# A table of crystals that contain tin and their bulk modulus, Poisson's ratio and mean nearest-neighbour distance

CP2K was used to compute the bulk modulus, Poisson's ratio and mean nearest-neighbour distance of 8 crystals that contain tin with rev-vdW-DF2. The table collects the results.

```
crystal                bulk modulus (GPa)  Poisson's ratio  mean nearest-neighbour distance (Å)
GeSnTeSe (R3m)                      35.17           0.2426                               2.8881
TaPtSnS6 (P3m1)                     46.64           0.2381                               2.4944
LaSnPb2 (P4/mmm)                    48.36           0.3212                               3.5021
HfSnSe4 (P-3m1)                     33.35           0.2484                               2.7248
GeSn (wurtzite)                     43.83           0.2416                               2.6938
Pd3Sn (Cu3Au type)                 148.82           0.3336                               2.8642
KSnP (P6_3mc)                       28.45           0.2275                               2.8573
ScAuSn (half-Heusler)               92.23           0.2873                               2.8137
```

At the top for bulk modulus stands Pd3Sn, with 148.82 GPa. At the bottom stands KSnP, with 28.45 GPa. Sort the crystals by Poisson's ratio, and the bulk modulus mostly climbs along with it. HfSnSe4 and TaPtSnS6 go against the trend. The Poisson's ratio is 0.2484 for HfSnSe4 and 0.2381 for TaPtSnS6. But the bulk modulus is 33.35 GPa for HfSnSe4 and 46.64 GPa for TaPtSnS6, so it is lower for HfSnSe4.